For 11 crystals of space group R-3m that contain fluorine I computed the formation energy and band gap using PBEsol as implemented in VASP. The values are collected below. Mean atomic masses follow from the formulas and are given here only for comparison.

| crystal | formation energy (eV/atom) | band gap (eV) | mean atomic mass (u) |
|---|---|---|---|
| Cd2NF | -0.4530 | 0.0 | 64.46 |
| Cs4AsF | -0.9691 | 0.4 | 104.26 |
| K4AsF | -0.9739 | 0.2 | 41.72 |
| AgHF2 | -1.2748 | 1.4 | 36.72 |
| NaIF2 | -1.7411 | 2.4 | 46.97 |
| KIF2 | -1.8813 | 2.6 | 51.00 |
| RbIF2 | -1.9088 | 2.5 | 62.59 |
| CsIF2 | -1.9570 | 2.5 | 74.45 |
| SnPbF4 | -2.2807 | 3.2 | 66.98 |
| LuSF | -2.9228 | 2.2 | 75.34 |
| BaSr3F8 | -3.9294 | 6.7 | 46.01 |

On the whole, the band gap is smaller where the formation energy is higher. Compare KIF2 with LuSF: the first has the higher formation energy (-1.8813 eV/atom against -2.9228 eV/atom) and still the larger band gap (2.6 eV against 2.2 eV).